We collect here the formation energy, volume per atom and density of 9 crystals that contain oxygen. r2SCAN+rVV10 calculations in the unnamed code provide every value.

```json
[
  {"crystal": "Cu2O (P4_32_12)", "formation energy (eV/atom)": -0.344, "volume per atom (Å³)": 12.44, "density (g/cm³)": 6.4},
  {"crystal": "Cu2O (Cmcm)", "formation energy (eV/atom)": -0.391, "volume per atom (Å³)": 12.77, "density (g/cm³)": 6.2},
  {"crystal": "Zn2CdO3 (Cmc2_1)", "formation energy (eV/atom)": -1.510, "volume per atom (Å³)": 12.97, "density (g/cm³)": 6.2},
  {"crystal": "CO2 (R-3c)", "formation energy (eV/atom)": -1.401, "volume per atom (Å³)": 13.46, "density (g/cm³)": 1.8},
  {"crystal": "ZnCd2O3 (Cmc2_1)", "formation energy (eV/atom)": -1.353, "volume per atom (Å³)": 14.40, "density (g/cm³)": 6.5},
  {"crystal": "Mg3Sn5O8 (P4mm)", "formation energy (eV/atom)": -1.804, "volume per atom (Å³)": 16.56, "density (g/cm³)": 5.0},
  {"crystal": "CdSn3O4 (Amm2)", "formation energy (eV/atom)": -1.320, "volume per atom (Å³)": 16.75, "density (g/cm³)": 6.6},
  {"crystal": "MgSn3O4 (Amm2)", "formation energy (eV/atom)": -1.693, "volume per atom (Å³)": 17.08, "density (g/cm³)": 5.4},
  {"crystal": "Sc3O (P6_322)", "formation energy (eV/atom)": -1.610, "volume per atom (Å³)": 17.74, "density (g/cm³)": 3.5}
]
```

As a rule, the crystals with the larger volume per atom show the lower formation energy. One exception involves CdSn3O4 and Zn2CdO3. Although CdSn3O4 has the larger volume per atom, with 16.75 Å³ against 12.97 Å³, its formation energy of −1.320 eV/atom is higher than that of Zn2CdO3, −1.510 eV/atom.